**Densities of states near the Fermi level for a set of crystals that contain copper**

Below are 13 crystals that contain copper. Their densities of states near the Fermi level come from HSE06 calculations run in VASP. These values rest on structures relaxed earlier with r2SCAN. Unlike the other columns, the mean atomic mass comes from the formula, not from the calculations.

```
crystal,structure,DOS within 0.2 eV of the Fermi level (states/eV per atom),mean atomic mass (u)
Al3Cu2,P-3m1,0.182,42
Al3Cu5,Cmmm,0.133,50
Cu3Ag,Cu3Au type,0.265,75
Al2Cu,I4/mcm,0.271,39
Cu2Ge,antifluorite,0.303,67
Cu3SbSe4,I-42m,0.059,79
Cu5PdSn2,Pmm2,0.233,83
CuPd2Ge,Heusler,0.318,87
SrCu2O3,Cmmm,0.192,44
Cu3SbTe4,I-42m,0.112,103
CuGeAsSe,R3m,0.031,73
CuSi,CsCl type,0.310,46
Ti2CuSb3,P-4m2,0.382,87
```

Of the crystals in the table, Ti2CuSb3 has the highest density of states near the Fermi level, 0.382 states/eV per atom, and CuGeAsSe the lowest, 0.031 states/eV per atom. The densities of states near the Fermi level do not follow the mean atomic masses in any clear way in these data.